We used UPET with PET-OMat-S to calculate the shear modulus and elastic constant C11 of 8 crystals of space group P4/mmm, and the table summarizes what came out. The mean atomic mass is not a result of the calculations but follows directly from the formula.

```
crystal	shear modulus (GPa)	C11 (GPa)	mean atomic mass (u)
HfCdSeO2	50	344.36	80.4
Ti2CuIr	55	213.42	87.9
Mn6SiGe	74	197.24	53.8
Fe5Pd4Pt	78	277.89	90.0
CsYSn2O6	81	241.61	55.5
Fe5Ni4Pt	91	277.24	70.9
Mn4FeCo3	96	262.59	56.5
AlRh2Ir	120	412.47	106.3
```

On the whole, crystals with a higher mean atomic mass also tend to have a higher elastic constant C11, although the trend is not without exceptions. Ti2CuIr and Fe5Ni4Pt go against this tendency: with a mean atomic mass of 87.9 u, Ti2CuIr exceeds Fe5Ni4Pt (70.9 u) in this respect, yet its elastic constant C11, 213.42 GPa, is lower than that of Fe5Ni4Pt, 277.24 GPa. Of all the crystals listed, AlRh2Ir has the highest elastic constant C11 (412.47 GPa) and Mn6SiGe the lowest (197.24 GPa).